## Formation energy, density and mean nearest-neighbour distance in a set of crystals of space group Cmcm that contain phosphorus

The table covers 7 crystals of space group Cmcm that contain phosphorus. Its columns give the formation energy, density and mean nearest-neighbour distance, computed with PET-MAD-S 1.6 in UPET.

| crystal | formation energy (eV/atom) | density (g/cm³) | mean nearest-neighbour distance (Å) |
|---|---|---|---|
| Au2SiP2 | 0.17 | 8.2 | 2.2943 |
| GaIn2P3 | −0.10 | 4.7 | 2.4632 |
| Au2PbP2 | −0.17 | 10.4 | 2.4073 |
| K4SbP2 | −0.50 | 2.4 | 3.0238 |
| K4P3 | −0.53 | 2.0 | 2.8399 |
| Sr2AuP | −0.98 | 5.4 | 3.0345 |
| Ca2AuP | −1.00 | 4.9 | 2.8658 |

The formation energy ranges from −1.00 eV/atom for Ca2AuP to 0.17 eV/atom for Au2SiP2. Here formation energy and mean nearest-neighbour distance mostly move in opposite directions. A higher formation energy usually comes with a smaller mean nearest-neighbour distance. GaIn2P3 and Au2PbP2 break the pattern. With −0.10 eV/atom against −0.17 eV/atom, GaIn2P3 has the higher formation energy. Its mean nearest-neighbour distance of 2.4632 Å is larger than the 2.4073 Å of Au2PbP2.